### Calculated band gaps of crystals that contain cadmium

For 9 crystals that contain cadmium we calculated the band gaps with PW91, running GPAW, and the results are summarised below. All structures were relaxed with PBE before these calculations. The mean atomic mass column is derived from the formula and is not a result of the runs.

```
crystal             structure  band gap (eV)  mean atomic mass (u)
CsCdF3       cubic perovskite          3.223                 60.46
Zn7CdS8                  P3m1          1.516                 51.66
ZnCd2SeS2                Imm2          0.869                 72.22
ZnCd3Se3S                  Pm          0.618                 83.95
Cd3SeS2                  P3m1          0.558                 80.05
Cd8TeSe7                 P3m1          0.424                 98.73
MnCdS2                    R3m          0.350                 57.87
Mg2ZnCdAgAu             P-6m2          0.000                 88.54
CdAuSb           half-Heusler          0.000                143.71
```

Crystals with a larger band gap tend to have a lower mean atomic mass. The tendency does not hold for ZnCd3Se3S against MnCdS2: the band gap is larger for ZnCd3Se3S (0.618 eV against 0.350 eV), whereas its mean atomic mass is higher (83.95 u against 57.87 u).

With PW91, band gaps are typically smaller than those measured.